For 9 selenium-doped crystals we ran PBE calculations in GPAW. The table shows the resulting change in volume per atom, distance to the site's neighbours and maximum gap near the Fermi level.

| crystal | crystal structure | defect | change in volume (%) | mean distance to neighbours (Å) | max. gap near the Fermi level (eV) |
|---|---|---|---|---|---|
| CsBr | I4/mmm | Se-doped, −1.5% biaxial strain in the (001) plane, cell of 32 atoms | 0.18 | 3.69 | 3.217 |
| MgZn5S6 | P3m1 | Se-doped, cell of 36 atoms | 0.85 | 2.49 | 2.078 |
| TlI | rock salt | Se-doped, cell of 32 atoms | -3.19 | 3.18 | 1.883 |
| TaCu3S4 | P-43m | Se-doped, cell of 32 atoms | 0.56 | 2.49 | 1.866 |
| Li2CdSnS4 | Pmn2_1 | Se-doped, cell of 32 atoms | 0.87 | 2.58 | 1.813 |
| BP | wurtzite | Se-doped, cell of 36 atoms | 1.01 | 2.09 | 1.069 |
| CdS | wurtzite | Se-doped, cell of 36 atoms | 0.74 | 2.65 | 1.065 |
| LiBeAs | P4/nmm | Se-doped, cell of 24 atoms | 1.09 | 2.47 | 0.905 |
| Li2MoSiTe6 | Cm | Se-doped, cell of 30 atoms | -1.08 | 2.55 | 0.225 |

The largest change in volume per atom in the table belongs to Se-doped LiBeAs (1.09 %). The smallest change in volume per atom belongs to Se-doped TlI (-3.19 %). On the whole, a larger distance to the site's neighbours goes with a smaller change in volume per atom in this table. Expect some exceptions.

An example that breaks the pattern: Se-doped Li2CdSnS4 (distance to the site's neighbours 2.58 Å, change in volume per atom 0.87 %) and Se-doped TaCu3S4 (distance to the site's neighbours 2.49 Å, change in volume per atom 0.56 %). Although the distance to the site's neighbours of Se-doped Li2CdSnS4 is larger, its change in volume per atom is larger. Se-doped Li2CdSnS4 and Se-doped Li2MoSiTe6 have nearly the same distance to the site's neighbours (2.58 Å and 2.55 Å), but their change in volume per atom differs clearly: 0.87 % against -1.08 %.